**Calculated effective hole mass, effective electron mass and density for crystals that contain oxygen**

We look at 11 crystals that contain oxygen in this table. The effective hole mass, effective electron mass and density were calculated with AM05, using SIESTA. No calculation is behind the mean atomic mass. You can read it off the formula.

```
crystal      structure  hole mass (mₑ)  mean atomic mass (u)  electron mass (mₑ)  density (g/cm³)
MgCdO2            P3m1            0.63                 42.18                 0.2             4.88
CaO          rock salt            0.82                 28.04                 0.5             3.39
LaTa3Pb3O12        R3m            0.86                 78.70                 0.6             9.91
BaTiO3            Amm2            1.17                 46.64                 0.7             6.01
KLaZrTiO6          I-4            1.24                 41.31                 1.4             5.39
LuBO3             R-3c            1.24                 46.76                 0.5             6.90
GaInO3             R3c            1.50                 46.51                 0.2             6.87
SiGeSn2O8         Cmm2            1.56                 38.84                 0.2             6.09
Li2MoSnO6           R3            1.89                 32.45                 0.9             4.70
LaY2ScO6            R3            1.92                 45.77                 0.9             5.41
Na4SiGeO6           Cm            3.81                 24.06                 0.5             2.92
```

- The density spans a range from 2.92 g/cm³ for Na4SiGeO6 to 9.91 g/cm³ for LaTa3Pb3O12.
- Compare the density with the mean atomic mass. On the whole, a higher density comes with a higher mean atomic mass.
- The tendency does not always hold. For SiGeSn2O8 the density is 6.09 g/cm³, for MgCdO2 it is 4.88 g/cm³. The mean atomic mass of SiGeSn2O8 is 38.84 u, which is lower than the 42.18 u of MgCdO2.
- The atoms of MgCdO2 are heavier, but MgCdO2 is the less dense of the two. They take up more room: 14.351 Å³ per atom, against 10.596 Å³ for SiGeSn2O8. Density is mean atomic mass over volume per atom, so the extra room outweighs the extra mass.
- The 3 crystals that contain lanthanum have a mean density of 6.90 g/cm³. For the others the mean is 5.22 g/cm³.

Keep in mind that these calculations do not show whether every crystal here can be made. Some of them exist only on paper.